Calculated net spin moment per atom, formation energy and volume per atom of crystals that contain copper

This table holds 10 crystals that contain copper. For each one it gives the net spin moment per atom, formation energy and volume per atom, as calculated with PBEsol in VASP 6.6.1.

| crystal | structure | net moment per atom (μB) | formation energy (eV/atom) | volume per atom (Å³) |
|---|---|---|---|---|
| RbVCuN2 | P-4m2 | 0.175 | -0.340 | 15.76 |
| Co2NiCu | P2/m | 0.921 | 0.097 | 10.60 |
| MgCuF4 | Cmmm | 0.167 | -2.495 | 11.07 |
| SrFeCuO3 | P2/m | 0.500 | -1.593 | 13.69 |
| Hf4Cu3SnO12 | Im-3 | 0.150 | -2.421 | 11.51 |
| CoCu | P2/m | 0.761 | 0.141 | 10.87 |
| CoCu2Pt | R3m | 0.457 | 0.040 | 12.34 |
| SmCuSn | P6_3mc | 1.835 | -0.502 | 22.43 |
| CoCuF8 | C2 | 0.200 | -1.279 | 11.63 |
| Ti3CrCu2S8 | R-3m | 0.189 | -1.090 | 16.98 |

No clear pattern connects the formation energy with the volume per atom in this table. The volume per atom is largest for SmCuSn (22.43 Å³) and smallest for Co2NiCu (10.60 Å³). Of the crystals here, 4 contain cobalt. For them the mean volume per atom is 11.36 Å³, against 15.24 Å³ for the others.